Calculated bulk modulus and formation energy for crystals of space group Cm that contain sulfur

Calculated with MACE-MPA-0+D3(BJ) in MACE, the bulk modulus and formation energy of 8 crystals of space group Cm that contain sulfur are listed here.

```
crystal,bulk modulus (GPa),formation energy (eV/atom)
In8Se7S,26.69,-0.5141
Mo3Te2Se3S,50.38,-0.5826
Ga8Se7S,36.36,-0.6159
Al8Se7S,33.73,-0.6915
W2MoSe3S3,66.10,-0.7919
W3Se2S4,60.54,-0.8202
W2MoSe2S4,72.30,-0.8443
W3MoSe2S6,65.68,-0.8695
```

W2MoSe2S4 has the highest bulk modulus in the table, 72.30 GPa. The lowest belongs to In8Se7S, with 26.69 GPa. Broadly, formation energy falls as bulk modulus rises. The tendency fails for Mo3Te2Se3S and Al8Se7S: bulk modulus 50.38 GPa against 33.73 GPa, formation energy −0.5826 eV/atom against −0.6915 eV/atom. The crystal with the higher bulk modulus, Mo3Te2Se3S, has the higher formation energy. The bulk modulus shows no steady trend along Al8Se7S 33.73 GPa, Ga8Se7S 36.36 GPa, In8Se7S 26.69 GPa, where a single element is replaced by the next one down its group. The bulk modulus averages 66.16 GPa among the 4 crystals that contain tungsten and 36.79 GPa among the rest.